## Calculated maximum gap near the Fermi level and maximum atomic spin moment of point defects in crystals that contain titanium

The table below lists the maximum gap near the Fermi level and maximum atomic spin moment of 13 point defects in crystals that contain titanium, as calculated with r2SCAN in the unnamed code.

```
crystal     crystal structure                                             defect  max. gap near the Fermi level (eV)  max. spin moment of an atom (μB)
TiGeO4                   Cmmm                       Ge vacancy, cell of 23 atoms                                 1.6                              0.94
Hf2TiVO8                   Cm   V-on-Hf antisite (site 2 of 2), cell of 36 atoms                                 1.6                              0.80
HfTi2VO8                   Pm  Hf-on-Ti antisite (site 2 of 2), cell of 24 atoms                                 0.8                              0.79
TiO2                   rutile                                             25% La                                 1.7                              0.76
BaSrZrTiO6             P4_2/m                          V-doped, cell of 40 atoms                                 1.1                              0.75
NaTi2BiO6                  R3         Ti vacancy (6-fold site), cell of 29 atoms                                 0.9                              0.72
CaTiGeO5                 C2/c                          P-doped, cell of 32 atoms                                 1.2                              0.38
ZrTi3O8                  P2/m          O vacancy (site 2 of 4), cell of 47 atoms                                 2.4                              0.26
TiAl2O5                  Cmcm                         Zn-doped, cell of 48 atoms                                 3.0                              0.25
Y2Ti2O7                 Fd-3m                  Li interstitial, cell of 45 atoms                                 2.9                              0.18
Zr2HfTiO8                 I-4                         Bi-doped, cell of 48 atoms                                 2.3                              0.14
BaSr2Ti3O9              P-3m1                         Sb-doped, cell of 45 atoms                                 2.5                              0.11
BaTiO3                    R3m                         Na-doped, cell of 45 atoms                                 2.7                              0.05
```

Of all the entries, the Ge vacancy in TiGeO4 shows the largest maximum atomic spin moment (0.94 μB) and Na-doped BaTiO3 the smallest (0.05 μB). As a rule, those crystals whose maximum gap near the Fermi level is larger have a maximum atomic spin moment that is smaller. Not every pair follows the trend. The Ge vacancy in TiGeO4, whose maximum gap near the Fermi level is larger than that of the Ti vacancy in NaTi2BiO6 (1.6 eV versus 0.9 eV), has a maximum atomic spin moment of 0.94 μB, which is larger than the 0.72 μB found for the Ti vacancy in NaTi2BiO6.